## Calculated minimum optical phonon frequency and lattice parameter a: crystals of the NiAs type

The minimum optical phonon frequency and lattice parameter a in the following table are calculated values. They were obtained with HSE06 in the unnamed code for 6 crystals of the NiAs type.

```
crystal  min. optical phonon at Γ (cm⁻¹)  a (Å)
NiSn                              134.32   3.92
ThBi                               82.13   4.51
PdTe                               76.68   4.16
InSn                               71.26   4.60
AuSn                               50.18   4.36
PtAs                               30.82   3.83
```

The lattice parameter a does not follow the minimum optical phonon frequency in any clear way here.